**Computed maximum atomic spin moment and work function of films with (001) faces**

The table below lists the maximum atomic spin moment and work function of 8 films with (001) faces, all calculated with PBEsol in GPAW. The geometry of each crystal comes from an earlier relaxation with PBE.

```
crystal           crystal structure                     film  max. spin moment of an atom (μB)  work function (eV)
Ga2FeCo3As2(001)                  –   9 Å, Fe at the surface                               2.3                 4.4
Ni(001)                         fcc                    8.8 Å                               0.8                 5.0
Co2Pd3(001)                       –  10 Å, Co at the surface                               2.1                 4.5
Fe(001)                         bcc                    9.9 Å                               2.9                 4.0
Sr2CrO4(001)                 I4/mmm                   12.7 Å                               1.8                 2.6
Co(001)                       Fd-3m                    4.3 Å                               1.9                 3.3
FeB(001)                       Pnma                    8.0 Å                               2.0                 4.7
Ti2In3(001)                       –  12 Å, Ti at the surface                               0.7                 3.8
```

We see no systematic link between the work function and the maximum atomic spin moment among these crystals. The largest work function in the table belongs to Ni(001), at 5.0 eV, and the smallest to Sr2CrO4(001), at 2.6 eV.